Calculations with PBE+rVV10L in VASP gave the band gap and electron affinity listed here for 10 single layers that contain selenium. Geometries were taken from a prior relaxation with PBE+D3(BJ).

| crystal | band gap (eV) | electron affinity (eV) |
|---|---|---|
| HfSe2 | 0.50 | 5.0 |
| As2Se3 | 0.76 | 4.4 |
| HfSeS | 0.71 | 5.0 |
| Bi2Se3 | 0.92 | 5.0 |
| Bi2TeSe2 | 1.16 | 4.8 |
| PtSe2 | 1.32 | 4.4 |
| Sb2Se3 | 0.78 | 4.4 |
| PtSnSe4 | 0.78 | 4.7 |
| GaSe | 2.01 | 3.9 |
| ZrSe2 | 0.36 | 5.2 |

The largest band gap in the table belongs to GaSe, at 2.01 eV, and the smallest to ZrSe2, at 0.36 eV. Crystals with a larger band gap mostly have a smaller electron affinity. Bi2Se3 and As2Se3 go against this tendency. The band gap of Bi2Se3 is larger (0.92 eV against 0.76 eV), yet its electron affinity is larger: 5.0 eV against 4.4 eV.